Computed values of volume per atom and density across crystals of space group R3m

The table below lists the volume per atom and density of 17 crystals of space group R3m, calculated with revTPSS in VASP 6.6.1. The mean atomic mass listed in the table is not a result of the calculations but follows directly from the chemical formula.

```
crystal     volume per atom (Å³)  density (g/cm³)  mean atomic mass (u)
K4ZnAsP                    35.29             2.20                 46.81
Si11Ge3                    20.70             3.02                 37.63
Al2AsP                     21.75             3.05                 39.96
Al2SbP                     24.76             3.47                 51.67
Al2SbAs                    26.15             3.98                 62.66
GaAlAs2                    22.89             4.47                 61.64
BeGeAs2                    19.92             4.82                 57.87
MgGaInSe4                  25.77             4.83                 74.96
AlGa3InSb5                 30.16             5.28                 95.98
MgGaInO4                   11.85             5.46                 38.98
In5Sb4P                    33.19             5.46                109.21
Ge4Sn3C                    23.91             5.72                 82.33
GeTe                       26.78             6.21                100.11
AlInBi2                    35.40             6.56                139.94
Zr2HfTiSe8                 21.04             6.84                 86.71
HfVSiC                     13.37             8.37                 67.38
HfMoSiC                    14.04             9.30                 78.63
```

Crystals with a higher density tend to have a higher mean atomic mass as well, although the relation is not strict. The tendency does not hold for MgGaInO4 and Al2SbAs: with 5.46 g/cm³ the density of MgGaInO4 is higher than the 3.98 g/cm³ of Al2SbAs, while the mean atomic mass of MgGaInO4, 38.98 u, is lower than that of Al2SbAs, 62.66 u. That Al2SbAs is less dense than MgGaInO4 while having heavier atoms is explained by the space these atoms take up. The volume per atom is 26.15 Å³, compared with 11.85 Å³ for MgGaInO4. The highest density in the table belongs to HfMoSiC (9.30 g/cm³), the lowest to K4ZnAsP (2.20 g/cm³). Among the crystals in the table, 3 contain hafnium. Their mean density is 8.17 g/cm³, while that of the rest is 4.61 g/cm³.